Here are 14 films that contain aluminium with their mean nearest-neighbour distance and surface energy. The values come from PET-MAD-S 1.6 calculations run in UPET.

```
crystal            crystal structure    film  mean nearest-neighbour distance (Å)  surface energy (J/m²)
Al2O3(110)                      C2/m  11.3 Å                                1.750                    2.5
GaAlN2(11-20)                    R3m   4.7 Å                                1.829                    2.3
Al2CuRh(010)                    C2/m   5.7 Å                                2.468                    1.8
TiAl2(010)                      Cmmm  12.1 Å                                2.721                    1.7
Al3Cu2(101)                   I4/mmm  10.9 Å                                2.537                    1.4
LaAl2BiO6(100)                 I-42m   5.4 Å                                1.905                    1.2
CaAlSi(11-20)                  P-6m2   6.3 Å                                2.680                    1.2
LaAlSi2(11-20)                 P-3m1  10.4 Å                                2.611                    1.0
AlP(10-10)                  wurtzite  13.5 Å                                2.331                    0.9
AlInP2(11-20)                    R3m  10.0 Å                                2.392                    0.8
Al5As4P(010)                      Cm   4.0 Å                                2.355                    0.7
Al2GaIn2P5(11-20)                R3m   4.0 Å                                2.335                    0.7
Al2SbP(11-20)                    R3m  12.4 Å                                2.435                    0.6
AlGaPN(11-20)                    R3m   7.0 Å                                1.915                    0.6
```

Look at Al2CuRh(010) and Al2SbP(11-20): mean nearest-neighbour distance of 2.468 Å and 2.435 Å, nearly equal, surface energy of 1.8 J/m² and 0.6 J/m², clearly not. I don't see any clear relation between mean nearest-neighbour distance and surface energy in this table. The 6 crystals that contain phosphorus have a mean surface energy of 0.7 J/m², the others one of 1.6 J/m².